Let me start with what is in the table: 9 crystals of three elements and their minimum direct gap, volume per atom and density, each value from a VASP 6.6.1 calculation with SCAN.

| crystal | minimum direct gap (eV) | volume per atom (Å³) | density (g/cm³) |
|---|---|---|---|
| LiNbO3 (R3c) | 3.9 | 10.7 | 4.58 |
| LaAlO3 (cubic perovskite) | 4.1 | 10.8 | 6.58 |
| MgSnO3 (cubic perovskite) | 2.8 | 12.6 | 5.04 |
| Si3GeO8 (C2) | 5.4 | 14.1 | 2.80 |
| CsCaF3 (cubic perovskite) | 8.0 | 18.3 | 4.18 |
| Zn2SeS (P-4m2) | 2.1 | 20.9 | 4.80 |
| In3AsP2 (P3m1) | 0.5 | 26.4 | 5.04 |
| Al2InSb3 (I-4m2) | 1.0 | 31.0 | 4.77 |
| K4ZnP2 (R-3m) | 1.4 | 33.8 | 1.99 |

If we look down the volume per atom column, K4ZnP2 has the largest volume per atom, 33.8 Å³, while LiNbO3 has the smallest volume per atom, 10.7 Å³. Most of the time, the crystal with the larger minimum direct gap is the one with the smaller volume per atom. Take CsCaF3 and LiNbO3, though. The minimum direct gap of CsCaF3 is larger, 8.0 eV to 3.9 eV, but its volume per atom, at 18.3 Å³, is larger than the 10.7 Å³ of LiNbO3. Split the table into the 4 crystals that contain oxygen and the others, and the mean volume per atom is 12.1 Å³ for the first group and 26.1 Å³ for the second.